## Density of states near the Fermi level, surface energy and work function of films that contain lithium

The table below lists the density of states near the Fermi level, surface energy and work function of 14 films that contain lithium, which we calculate with PBE in VASP.

```
crystal,crystal structure,film,DOS within 0.2 eV of the Fermi level (states/eV per atom),surface energy (J/m²),work function (eV)
LiTiO2(100),I4_1/amd,4.1 Å,0.539,0.82,1.887
Li2F(11-20),CdI2 type,4.3 Å,0.244,0.46,2.631
LiAg(10-10),R-3m,5.1 Å,0.368,0.68,3.541
Li3Mg2(100),C2/m,21.6 Å,0.499,0.80,3.592
LiAl2Ni(110),Heusler,8.3 Å,0.389,1.17,3.625
LiPt(11-20),WC type,6.9 Å,0.506,1.45,3.651
LiInO(110),P4/mmm,6.4 Å,0.187,0.40,3.814
Li2PtSb(110),F-43m,13.5 Å,0.343,0.62,4.048
LiFeAs(100),P4/nmm,7.6 Å,0.634,1.13,4.120
LiIn2(0001),CdI2 type,21.7 Å,0.411,0.54,4.146
LiYGa4(11-20),P-6m2,8.7 Å,0.580,1.05,4.193
LiAuSn(11-20),P6_3/mmc,7.1 Å,0.453,0.65,4.208
LiPd2Sb(110),Heusler,11.3 Å,0.424,0.70,4.212
Li2NiAuO4(100),I-4m2,6.5 Å,0.330,0.28,4.844
```

LiFeAs(100) shows the highest density of states near the Fermi level in the table, at 0.634 states/eV per atom, while LiInO(110) has the lowest, at 0.187 states/eV per atom. Crystals with a higher surface energy mostly have a higher density of states near the Fermi level as well. Compare LiAl2Ni(110) with Li3Mg2(100): LiAl2Ni(110) has the higher surface energy, 1.17 J/m² against 0.80 J/m², while its density of states near the Fermi level of 0.389 states/eV per atom is lower than the 0.499 states/eV per atom of Li3Mg2(100).